# Table of density, band gap and volume per atom for crystals of space group Pnma

This table covers density, band gap and volume per atom for 9 crystals of space group Pnma. The numbers come from calculations. They were run in Quantum ESPRESSO 7.5 with PBE.

| crystal | density (g/cm³) | band gap (eV) | volume per atom (Å³) |
|---|---|---|---|
| CsI3 | 3.99 | 1.861 | 53.416 |
| CsPbBr3 | 4.78 | 2.897 | 40.258 |
| Ca2Sn | 3.46 | 0.000 | 31.848 |
| ZrP2 | 5.04 | 0.000 | 16.831 |
| Pt2Ge | 16.09 | 0.000 | 15.918 |
| Pd2Ge | 10.16 | 0.000 | 15.555 |
| CaSnO3 | 5.35 | 2.314 | 12.834 |
| CrP | 5.68 | 0.000 | 12.129 |
| Ni2Ge | 8.78 | 0.000 | 11.976 |

There is an inverse trend here. Where the volume per atom is larger, the density is mostly lower. Not every pair fits. Pt2Ge has the larger volume per atom, 15.918 Å³ compared with 12.129 Å³ for CrP. Its density, 16.09 g/cm³, is higher than the 5.68 g/cm³ of CrP. Heavier atoms explain why Pt2Ge is denser than CrP. The mean atomic mass of Pt2Ge is 154 u. That of CrP is 41 u. This holds even though Pt2Ge has the larger volume per atom. Density is mean atomic mass over volume per atom. The top value of the volume per atom belongs to CsI3: 53.416 Å³. The bottom value belongs to Ni2Ge: 11.976 Å³.